Crystals that contain nitrogen and their elastic constant C13 and Poisson's ratio

The table that follows gathers 10 crystals that contain nitrogen together with their elastic constant C13 and Poisson's ratio. The values are not measured but calculated, with PET-MAD-S 1.6 as implemented in UPET.

```
crystal    structure  C13 (GPa)  Poisson's ratio
B3PN2          I-4m2     200.28           0.1734
ZrHfTiN3        P3m1     154.70           0.2387
HfTiSiN          R3m     113.58           0.2624
Al2Ga5N7        R-3m      91.90           0.2369
ZrTaNb2N4       P3m1      90.43           0.1879
YScGaN3         P3m1      87.05           0.3054
Ti2N            R-3m      80.15           0.3240
In3P2N          P3m1      47.74           0.3125
Al6P5N          P31m      45.21           0.2558
HgSnPN          P3m1      36.94           0.3388
```

By and large, elastic constant C13 and Poisson's ratio run against each other in this table. Consider ZrHfTiN3 and ZrTaNb2N4. The elastic constant C13 is 154.70 GPa for ZrHfTiN3 and 90.43 GPa for ZrTaNb2N4, so ZrHfTiN3 has the higher elastic constant C13. Its Poisson's ratio, however, is higher: 0.2387, as against 0.1879. The highest Poisson's ratio in the table belongs to HgSnPN and the lowest to B3PN2.